### Calculated defect formation energy and maximum shift of a host atom of point defects in crystals that contain tin

Calculations with LDA in GPAW gave the defect formation energy and maximum shift of a host atom of 11 point defects in crystals that contain tin, which are listed here.

| crystal | crystal structure | defect | defect formation energy (eV) | max. shift of a host atom (Å) |
|---|---|---|---|---|
| Si5SnC6 | P3m1 | H interstitial, cell of 49 atoms | 1.6 | 0.26 |
| SiGe10Sn | Pm | Ge vacancy (site 10 of 10), cell of 23 atoms | 1.9 | 1.97 |
| Cd2Sn2Se3S | R3m | Sn vacancy (next to 6 Se), cell of 31 atoms | 0.7 | 0.18 |
| ScSnSbTe4 | – | Te vacancy (next to 3 Sb), sheet, cell of 27 atoms | 1.5 | 0.17 |
| Si14GeSn | P-42m | Si vacancy (site 2 of 5), cell of 31 atoms | 2.9 | 0.51 |
| SiGe6Sn | P3m1 | Si vacancy, cell of 31 atoms | 1.0 | 1.93 |
| Si3Ge4Sn | P-43m | Sn-on-Ge antisite, cell of 32 atoms | 0.3 | 0.13 |
| SiGe2Sn | P-4m2 | Sn interstitial, cell of 33 atoms | 2.9 | 1.69 |
| Si4Ge5Sn | Cm | Si-on-Ge antisite (site 4 of 5), cell of 30 atoms | 0.0 | 0.04 |
| Ge3Sn | P3m1 | H interstitial, cell of 33 atoms | 0.9 | 0.18 |
| Si2GeSn | P-4m2 | Sn-on-Si antisite, +2.4% biaxial strain in the (001) plane, cell of 32 atoms | -0.1 | 0.16 |

In most cases, a larger maximum shift of a host atom goes with a higher defect formation energy. The Si vacancy in SiGe6Sn and the H interstitial in Si5SnC6 run against this tendency: the Si vacancy in SiGe6Sn has the larger maximum shift of a host atom (1.93 Å against 0.26 Å), yet its defect formation energy is lower (1.0 eV against 1.6 eV).